The table lists 11 crystals that contain titanium. For each, it gives the volume per atom and density. All values were calculated with PET-OMat-S in UPET 0.3.1.

```
crystal	structure	volume per atom (Å³)	density (g/cm³)
Ti2NbMoN4	P4/mmm	10.168	6.953
Ti2TaVO8	P1	11.193	5.633
TiVC2	P-6m2	11.383	4.480
CdTiO3	cubic perovskite	11.758	5.883
Ti2VMoN2	Imm2	12.094	6.193
TiVP4O14	P1	13.441	2.759
TiNbV2Si8	Pmm2	13.896	4.654
KLaTiO4	P4/nmm	14.582	4.715
Ti3WSi3Ge	Pm	15.201	6.613
PrTiSO2	P4/mmm	15.241	5.509
TiWAs2	Imm2	16.640	9.519
```

There is no clear trend between the density and the volume per atom. High and low values are mixed. Density is the mean atomic mass divided by the volume per atom. With mass in u and volume in Å³, multiply by 1.6605 to get g/cm³.